### Computed densities of states near the Fermi level for a set of crystals of space group I4/mmm that contain nitrogen

The following table holds the densities of states near the Fermi level of 6 crystals of space group I4/mmm that contain nitrogen. The values come from calculations in Quantum ESPRESSO 7.5 with LDA. All calculations start from structures relaxed earlier with PBEsol. The mean atomic mass requires no calculation. It is fixed by the formula.

| crystal | mean atomic mass (u) | DOS within 0.2 eV of the Fermi level (states/eV per atom) |
|---|---|---|
| Ti3CN2 | 30.60 | 0.3 |
| Ti2NbN3 | 38.44 | 0.4 |
| Fe4Co4N | 52.57 | 1.0 |
| Nb4N3 | 59.09 | 0.4 |
| ZnCd2N2 | 63.64 | 0.1 |
| W4N3 | 111.05 | 0.7 |

The mean atomic mass and the density of states near the Fermi level appear unrelated in these data. The density of states near the Fermi level ranges from 0.1 states/eV per atom for ZnCd2N2 to 1.0 states/eV per atom for Fe4Co4N.